# Films with (11-20) faces that contain nitrogen: computed electron affinity and surface energy

We look at 6 films with (11-20) faces that contain nitrogen in this table. The electron affinity and surface energy were calculated with r2SCAN, using the unnamed code.

```
crystal          crystal structure   film  electron affinity (eV)  surface energy (J/m²)
In3P2N(11-20)                 P3m1  7.9 Å                     4.5                    0.5
Mg3N2(11-20)                  R-3c  5.4 Å                     2.4                    1.6
In2AsN(11-20)                 P3m1  7.7 Å                     4.6                    0.3
InN(11-20)                wurtzite  3.6 Å                     4.3                    1.3
In5P3N2(11-20)                 R3m  5.8 Å                     4.5                    0.7
Y2ScGaN4(11-20)                R3m  4.9 Å                     2.3                    2.0
```

Crystals with a larger electron affinity tend to have a lower surface energy. Of all crystals here, Y2ScGaN4(11-20) has the highest surface energy: 2.0 J/m². In2AsN(11-20) has the lowest surface energy: 0.3 J/m².